Calculated mean nearest-neighbour distance, formation energy and density of crystals of space group Pmc2_1

We calculated the mean nearest-neighbour distance, formation energy and density of 13 crystals of space group Pmc2_1 with PBEsol, using VASP, and collected the results in the table below.

| crystal | mean nearest-neighbour distance (Å) | formation energy (eV/atom) | density (g/cm³) |
|---|---|---|---|
| HgSnH2O4 | 1.43 | -1.13 | 7.32 |
| WMoO5 | 1.82 | -1.94 | 5.12 |
| MgCoO2 | 1.95 | -1.63 | 4.13 |
| AlGaAsN | 2.07 | -0.50 | 4.81 |
| ScNbB2 | 2.13 | -0.65 | 5.53 |
| CoNiSi2 | 2.26 | -0.63 | 6.23 |
| NiPdSi2 | 2.33 | -0.60 | 6.97 |
| NiPdPtSi | 2.34 | -0.38 | 11.95 |
| Al2CoNi | 2.42 | -0.48 | 6.02 |
| Pt2MoSi3 | 2.43 | -0.70 | 10.86 |
| TiTaSi2 | 2.48 | -0.68 | 8.03 |
| Hg2SeS | 2.58 | -0.18 | 7.81 |
| ScTaGa2Ag2 | 2.59 | -0.23 | 9.51 |

The mean nearest-neighbour distance is largest for ScTaGa2Ag2 (2.59 Å) and smallest for HgSnH2O4 (1.43 Å). The mean nearest-neighbour distance and the density mostly move together here. A crystal with a larger mean nearest-neighbour distance usually also has a higher density. One exception is ScNbB2 compared with HgSnH2O4: ScNbB2 has the larger mean nearest-neighbour distance of the two (2.13 Å against 1.43 Å), yet its density is lower (5.53 g/cm³ against 7.32 g/cm³).